For 15 crystals of two elements, the elastic constant C11, transverse speed of sound, longitudinal speed of sound and mean nearest-neighbour distance were calculated with PBEsol using GPAW, and the results are collected in the table below.

\begin{tabular}{lrrrrr}
\hline
crystal & structure & C11 (GPa) & transverse speed of sound (km/s) & longitudinal speed of sound (km/s) & mean nearest-neighbour distance (Å) \\
\hline
CoSi & P2\_13 & 406 & 4.3 & 7.8 & 2.305 \\
Si7Sn & I-42m & 140 & 4.2 & 7.2 & 2.380 \\
SiO2 & P3\_221 & 74 & 3.9 & 5.7 & 1.630 \\
Mo3Ge & Pm-3n & 468 & 3.6 & 6.5 & 2.526 \\
GaP & zinc blende & 134 & 3.5 & 6.2 & 2.375 \\
AlRh & CsCl type & 306 & 3.4 & 6.4 & 2.582 \\
WN & WC type & 693 & 3.4 & 6.3 & 2.181 \\
PtRu2 & CdI2 type & 592 & 3.3 & 5.9 & 2.609 \\
HfAl3 & Cu3Au type & 187 & 3.3 & 5.6 & 2.872 \\
LaN & rock salt & 222 & 3.1 & 5.6 & 2.626 \\
Cr3Ge2 & P-6m2 & 304 & 3.1 & 6.3 & 2.331 \\
CoPd3 & Cu3Au type & 267 & 2.6 & 5.2 & 2.691 \\
Rh2Sb & antifluorite & 264 & 2.3 & 5.0 & 2.588 \\
CdTe & rock salt & 104 & 1.7 & 3.4 & 2.993 \\
CuI & zinc blende & 61 & 1.6 & 3.4 & 2.587 \\
\hline
\end{tabular}

There is a general tendency for the mean nearest-neighbour distance to fall as the transverse speed of sound rises: a higher transverse speed of sound mostly goes with a smaller mean nearest-neighbour distance. HfAl3 and CuI go against this tendency. The transverse speed of sound is higher for HfAl3 (3.3 km/s) than for CuI (1.6 km/s), whereas the mean nearest-neighbour distance of HfAl3, 2.872 Å, is larger than that of CuI, 2.587 Å.

A further exception is Si7Sn compared with WN: Si7Sn has the higher transverse speed of sound (4.2 km/s against 3.4 km/s), yet its mean nearest-neighbour distance is larger (2.380 Å against 2.181 Å). Of the crystals in the table, CdTe has the largest mean nearest-neighbour distance (2.993 Å) and SiO2 the smallest mean nearest-neighbour distance (1.630 Å).